**Elastic constant C12, elastic constant C44, lattice parameter a and Young's modulus of crystals with the zinc-blende structure**

Here we look at 7 crystals with the zinc-blende structure. Their elastic constant C12, elastic constant C44, lattice parameter a and Young's modulus were calculated with MACE-MPA-0 in MACE and are given in the table.

| crystal | C12 (GPa) | C44 (GPa) | a (Å) | Young's modulus (GPa) |
|---|---|---|---|---|
| GaSb | 39.08 | 35.92 | 6.20 | 64.81 |
| SiGe | 55.10 | 54.33 | 5.58 | 108.14 |
| SiSn | 56.60 | 31.61 | 6.02 | 69.75 |
| ZnS | 59.76 | 46.87 | 5.45 | 81.17 |
| BSb | 109.72 | 74.18 | 5.30 | 158.32 |
| HfC | 124.13 | 64.49 | 5.04 | 130.23 |
| MoC | 150.28 | 24.45 | 4.67 | 39.47 |

- As a rule of thumb for this table, the elastic constant C12 is lower in crystals whose lattice parameter a is larger.
- The tendency does not hold everywhere. Compare SiSn and SiGe: the lattice parameter a is 6.02 Å for SiSn and 5.58 Å for SiGe, while the elastic constant C12 is 56.60 GPa for SiSn and 55.10 GPa for SiGe, so the elastic constant C12 of SiSn is higher.
- The highest elastic constant C12 belongs to MoC (150.28 GPa). The lowest elastic constant C12 belongs to GaSb (39.08 GPa).